# Table: density, volume per atom and minimum direct gap for crystals of space group R3m that contain carbon

Below are 7 crystals of space group R3m that contain carbon with their density, volume per atom and minimum direct gap. The values were calculated with r2SCAN, using VASP. For completeness: the mean atomic mass is derived from the formula alone.

| crystal | mean atomic mass (u) | density (g/cm³) | volume per atom (Å³) | minimum direct gap (eV) |
|---|---|---|---|---|
| NaCNO | 16.25 | 1.96 | 13.793 | 5.182 |
| AgCNO | 37.47 | 4.21 | 14.792 | 2.128 |
| KAsCO | 35.51 | 2.15 | 27.469 | 3.604 |
| NaCSN | 20.27 | 1.74 | 19.360 | 4.736 |
| LaLuCO | 85.47 | 8.59 | 16.530 | 0.426 |
| ZrGeC2 | 46.97 | 5.44 | 14.337 | 1.473 |
| Sc2SeC | 45.22 | 3.52 | 21.339 | 1.012 |

For this set, the volume per atom and the minimum direct gap appear unrelated. KAsCO has the largest volume per atom in the table (27.469 Å³). The smallest volume per atom belongs to NaCNO (13.793 Å³).